### Computed volume per atom and formation energy of crystals that contain germanium

We compute the volume per atom and formation energy of 10 crystals that contain germanium with MACE-MPA-0, using MACE 0.3.16, and collect the results in the table.

```
crystal        structure  volume per atom (Å³)  formation energy (eV/atom)
GeO2            P4_12_12                 16.10                     -1.7929
FeGe         zinc blende                 20.03                      0.7239
ZrHfSiGeO8         I-4m2                 11.62                     -3.0139
HfTiSi3Ge             C2                 15.61                     -0.4473
SiGe                Pmm2                 21.71                      0.0173
Si4GeSn3           P-43m                 25.97                      0.1308
ZrNbGe2O8          P-4m2                 10.86                     -2.2733
MnAu2GeS4          I-42m                 21.62                     -0.2119
Si4Ge3Sn4C5           Pm                 17.26                      0.4180
NiRuSiGe              P1                 12.92                     -0.4108
```

Crystals with a larger volume per atom mostly have a higher formation energy as well. One exception involves GeO2 and NiRuSiGe. The volume per atom of GeO2 is larger (16.10 Å³ against 12.92 Å³), but its formation energy is lower (-1.7929 eV/atom against -0.4108 eV/atom). At 0.7239 eV/atom, the formation energy of FeGe exceeds that of every other crystal here, and at -3.0139 eV/atom, the formation energy of ZrHfSiGeO8 falls below all the rest. For the 3 crystals that contain oxygen, the mean formation energy is -2.3600 eV/atom, while the remaining crystals average 0.0314 eV/atom.

Some of these crystals exist only on paper, and calculations like these do not reveal whether every one of them can be made.